Here I collect 6 crystals of space group P2/m that contain nitrogen together with their lattice parameter b, minimum direct gap and lattice parameter a. All values come from my own r2SCAN+rVV10 calculations in VASP.

| crystal | b (Å) | minimum direct gap (eV) | a (Å) |
|---|---|---|---|
| YAlGa2N4 | 3.1387 | 1.730 | 5.27 |
| YAlIn2N4 | 3.2868 | 1.234 | 5.57 |
| Y6ScGaN8 | 3.3657 | 0.723 | 5.89 |
| Y6ScAlN8 | 3.3578 | 0.593 | 5.84 |
| YSc2AlN4 | 3.1933 | 0.661 | 5.53 |
| Y6ScInN8 | 3.4087 | 0.875 | 5.92 |

I find the largest lattice parameter b for Y6ScInN8, at 3.4087 Å, and the smallest for YAlGa2N4, at 3.1387 Å. Every crystal holds the same rank in lattice parameter b as it does in lattice parameter a. I find a rise in lattice parameter b at each step of Y6ScAlN8 3.3578 Å, Y6ScGaN8 3.3657 Å, Y6ScInN8 3.4087 Å, where one element is replaced by the one below it in the group.

Keep in mind that some of these crystals exist only on paper, and calculations like these do not show which of them can be made.